## Results: Young's modulus and longitudinal speed of sound of crystals that contain bismuth

This section reports the Young's modulus and longitudinal speed of sound of 17 crystals that contain bismuth. The values were calculated with MACE 0.3.16, using MACE-MPA-0+D3(BJ).

| crystal | Young's modulus (GPa) | longitudinal speed of sound (km/s) |
|---|---|---|
| AlIn3Bi4 (P3m1) | 26.08 | 2.734 |
| AlInBi2 (F-43m) | 25.53 | 2.825 |
| AgBiPI (R3m) | 24.57 | 2.668 |
| BaSrBi4O12 (P2/m) | 72.12 | 3.873 |
| Bi5Sb3Se12 (Pm) | 36.37 | 2.728 |
| Al2In2Bi3P (Pmm2) | 38.52 | 3.291 |
| Ca2TaBiO6 (C2/m) | 136.12 | 5.564 |
| La4Pt4Bi3Sb (P-43m) | 90.24 | 3.580 |
| LiInBiSb7Te14 (Pm) | 46.40 | 3.044 |
| Ba2TaBiO6 (Fm-3m) | 137.82 | 5.170 |
| Bi5SbTe4S5 (Cm) | 39.64 | 2.807 |
| LaGaBi2O6 (R3) | 93.02 | 4.355 |
| Ba2BiSbO6 (Fm-3m) | 153.40 | 5.377 |
| CdBiBrO2 (P2_1/m) | 49.44 | 3.162 |
| Ba2Ca2BiAsS (I4mm) | 45.83 | 3.539 |
| BiAsTe2 (P3m1) | 43.12 | 3.003 |
| AlGaBi2O6 (R-3) | 182.85 | 5.084 |

- The Young's moduli roughly follow the longitudinal speeds of sound, with the higher Young's moduli found mostly among the crystals of higher longitudinal speed of sound.
- Compare Ca2TaBiO6 and AlGaBi2O6: the longitudinal speed of sound is higher for Ca2TaBiO6 (5.564 km/s against 5.084 km/s), whereas the Young's modulus of Ca2TaBiO6 is lower (136.12 GPa against 182.85 GPa). This does not follow the tendency.
- The Young's moduli range from 24.57 GPa for AgBiPI to 182.85 GPa for AlGaBi2O6.
- The 7 crystals that contain oxygen have a mean Young's modulus of 117.82 GPa, against 41.63 GPa for the rest.